We calculated the formation energy, minimum optical phonon frequency and lattice parameter a of 11 crystals with the half-Heusler structure that contain oxygen with PBE, using VASP 6.6.1, and the results are collected in the table. The mean atomic mass is not a calculated result. It follows directly from the formula.

```
crystal  formation energy (eV/atom)  min. optical phonon at Γ (cm⁻¹)  a (Å)  mean atomic mass (u)
AgAuO                          0.45                             -297  5.815                106.95
CuAgO                          0.21                             -243  5.505                 62.47
KCuO                          -0.15                             -108  5.889                 39.55
ZrSO                          -1.84                              -47  5.780                 46.43
KAgO                          -0.36                               63  6.138                 54.32
AgHgO                          0.07                               94  5.919                108.15
InAgO                         -0.25                               94  5.921                 79.56
NaAgO                         -0.53                              101  5.698                 48.95
CeSO                          -2.17                              118  6.103                 62.73
KNaO                          -1.04                              156  6.110                 26.03
MoSO                          -0.61                              246  5.527                 48.00
```

If we compare the minimum optical phonon frequency with the formation energy, the one generally rises as the other falls, though not in every case. The tendency does not always hold. For NaAgO the minimum optical phonon frequency is 101 cm⁻¹, for ZrSO it is -47 cm⁻¹. The formation energy of NaAgO is -0.53 eV/atom, which is higher than the -1.84 eV/atom of ZrSO. MoSO and CeSO also fail to follow the pattern. The values 246 cm⁻¹ and 118 cm⁻¹ give MoSO the higher minimum optical phonon frequency, but MoSO reaches a formation energy of -0.61 eV/atom, which is higher than the -2.17 eV/atom of CeSO. Of all the crystals listed, MoSO has the highest minimum optical phonon frequency (246 cm⁻¹) and AgAuO the lowest (-297 cm⁻¹). In this table, a negative phonon frequency should be read as an imaginary frequency, and an imaginary frequency tells us that the structure is not stable in this form.